### Band gap and lattice parameter c across crystals of space group Pmmn that contain sulfur

For 8 crystals of space group Pmmn that contain sulfur, the band gap and lattice parameter c were computed at the rev-vdW-DF2 level with VASP. The table gives the results.

```
crystal  band gap (eV)  c (Å)
CrSBr              0.3  7.978
RhSBr              0.0  7.953
BiSBr              1.4  7.925
CoSBr              0.0  7.843
GaSBr              1.4  7.656
NiSBr              0.0  7.494
VWS4               0.0  5.496
WMoS4              0.9  5.490
```

We find no clear link between the band gap and the lattice parameter c for this set of crystals. The lattice parameter c spans from 5.490 Å for WMoS4 to 7.978 Å for CrSBr.